Calculated mean nearest-neighbour distance, formation energy, Debye temperature and shear modulus of crystals of space group Cm

For 11 crystals of space group Cm, the mean nearest-neighbour distance, formation energy, Debye temperature and shear modulus were calculated with PET-OMAD-S using UPET 0.3.1. The results are given in the table.

```
crystal         mean nearest-neighbour distance (Å)  formation energy (eV/atom)  elastic Debye temperature (K)  shear modulus (GPa)
Si2C                                           1.86                      0.1835                          771.6                   87
YSc4InN6                                       2.23                     -1.6461                          697.0                  127
Si9C                                           2.17                      0.0922                          620.6                   59
Si9Ge2Sn                                       2.37                      0.0444                          428.6                   43
Al2GaSbAs2                                     2.49                     -0.2785                          316.4                   34
Al3Ga3InAs7                                    2.46                     -0.3376                          311.7                   34
Al5In3Sb2As2P4                                 2.46                     -0.2703                          307.4                   30
TiSn3Se4S4                                     2.54                     -0.5715                          246.3                   23
Mg4IBr7                                        2.65                     -1.5235                          230.9                   18
Cd5SeS4                                        2.53                     -0.6172                          203.2                   16
In3SbTe5Se                                     2.86                     -0.2446                          135.2                   10
```

Crystals with a higher shear modulus tend to have a higher Debye temperature, although not without exception. YSc4InN6 and Si2C do not follow this trend. YSc4InN6 has the higher shear modulus (127 GPa against 87 GPa), but its Debye temperature is lower (697.0 K against 771.6 K). A mean shear modulus of 16 GPa is found for the 3 crystals that contain selenium, and one of 54 GPa for the rest. Among the listed crystals, the shear modulus is highest for YSc4InN6 (127 GPa) and lowest for In3SbTe5Se (10 GPa).